### Worked example: net spin moments per atom of crystals that contain cobalt

This exercise uses 8 crystals that contain cobalt. Their net spin moments per atom come from calculations with r2SCAN in GPAW. The mean atomic mass is not a calculated result. It follows from the formula.

| crystal | mean atomic mass (u) | net moment per atom (μB) |
|---|---|---|
| Mn4Co8PbSb3 (Pm-3m) | 79 | 1.4 |
| HfCo3P2 (P6/mmm) | 70 | 0.3 |
| Nb3Co3Si2Ge (P-6) | 65 | 0.2 |
| Mn2CoGe (F-43m) | 60 | 2.2 |
| Ta2CoO6 (P4_2/mnm) | 57 | 0.3 |
| AlCo2Si (P2_1) | 43 | 0.3 |
| Ca2CoWO6 (Fm-3m) | 42 | 0.3 |
| Al2CoO4 (spinel) | 25 | 0.4 |

The net spin moment per atom ranges from 0.2 μB for Nb3Co3Si2Ge to 2.2 μB for Mn2CoGe. The mean atomic mass and the net spin moment per atom show no clear relation in this table.